How crystals that contain cadmium compare in minimum direct gaps

The minimum direct gaps shown for these 8 crystals that contain cadmium are calculated values, obtained with MS2 in GPAW. The structures themselves come from an earlier relaxation with PBEsol. Unlike the other columns, the mean atomic mass comes straight from the formula rather than from the calculations.

```
crystal      structure  minimum direct gap (eV)  mean atomic mass (u)
Cd2TeSe           P3m1                     0.54                107.85
Cd10TeSe8S          Cm                     0.71                 95.78
ZnCd2Se3         I-4m2                     1.08                 87.85
Cd2SeS           P-4m2                     1.13                 83.96
CdS             P6_3mc                     1.48                 72.23
CdZnS2            P3m1                     1.78                 60.48
CdAs2O6          P-31m                     2.88                 39.81
Cs6ZnCdCl10      I-42m                     4.47                 73.88
```

Where the mean atomic mass is higher, the minimum direct gap is usually smaller. The rule does not hold for every pair. Cs6ZnCdCl10 has a higher mean atomic mass than CdZnS2 (73.88 u against 60.48 u), yet a larger minimum direct gap (4.47 eV against 1.78 eV). Splitting the table helps: the 4 entries that contain selenium average 0.86 eV in minimum direct gap, the remaining ones 2.65 eV.